For 8 films with (110) faces, the mean nearest-neighbour distance and surface energy were computed at the MACE-MPA-0 level in MACE and are listed here.

```
crystal        crystal structure    film  mean nearest-neighbour distance (Å)  surface energy (J/m²)
Fe3NiB2(110)                Fmm2   3.6 Å                                 2.01                  2.502
TiTaC2(110)               P4/mmm  11.0 Å                                 2.14                  2.012
Hf3AlN(110)                 Cmcm   9.5 Å                                 2.30                  2.033
Li2S(110)           antifluorite   4.0 Å                                 2.37                  0.505
TaAlCoRu(110)               P4mm   4.4 Å                                 2.49                  1.999
Fe5Ni4Pt(110)               Pmmm   6.3 Å                                 2.50                  1.957
TaVWSi6(110)                I4mm   6.8 Å                                 2.53                  1.751
ZnFeNiSn(110)               P4mm   4.3 Å                                 2.53                  0.624
```

The highest surface energy in the table was found for Fe3NiB2(110), at 2.502 J/m². The lowest surface energy was that of Li2S(110), at 0.505 J/m². Crystals with a higher surface energy mostly had a smaller mean nearest-neighbour distance, though not in every case. The trend did not hold for Fe5Ni4Pt(110) and Li2S(110): Fe5Ni4Pt(110) had the higher surface energy (1.957 J/m², against 0.505 J/m² for Li2S(110)), but its mean nearest-neighbour distance, 2.50 Å, was larger than that of Li2S(110), 2.37 Å.